### Films with (001) faces: minimum direct gap, electron affinity and ionisation energy

Below are minimum direct gap, electron affinity and ionisation energy of 9 films with (001) faces. All values were calculated in VASP with PBE. Geometries come from a prior relaxation with PBEsol.

```
crystal          crystal structure                     film  minimum direct gap (eV)  electron affinity (eV)  ionisation energy (eV)
Mg5Zn2O7(001)                 C2/m                   13.2 Å                    2.667                    2.46                    4.46
LaNbO4(001)                 I4_1/a                   11.5 Å                    4.009                    2.94                    6.85
Na3Ag2Cl5(001)                   –  14 Å, Ag at the surface                    3.057                    4.03                    5.77
Na3SbSe4(001)                I-43m                   11.1 Å                    1.282                    4.43                    5.72
Al2Ge2O7(001)                 C2/c                   13.7 Å                    3.443                    4.44                    7.88
Al4GeO8(001)                  C2/m                   22.7 Å                    2.098                    4.52                    6.62
RuP4(001)                      P-1                   11.6 Å                    0.316                    4.70                    4.94
TiO2(001)                 I4_1/amd                    9.6 Å                    1.818                    4.72                    6.18
Ge3Sn3S4O8(001)                  –    8 Å, S at the surface                    0.848                    5.70                    6.22
```

On the whole, the minimum direct gap is smaller where the electron affinity is larger. Al2Ge2O7(001) is an exception: its electron affinity is larger than that of Mg5Zn2O7(001) (4.44 eV against 2.46 eV), yet its minimum direct gap is larger (3.443 eV against 2.667 eV). Although Na3SbSe4(001) and Al2Ge2O7(001) have almost equal electron affinity (4.43 eV, 4.44 eV), the minimum direct gap is 1.282 eV for Na3SbSe4(001) and 3.443 eV for Al2Ge2O7(001). The minimum direct gap is largest for LaNbO4(001) (4.009 eV) and smallest for RuP4(001) (0.316 eV).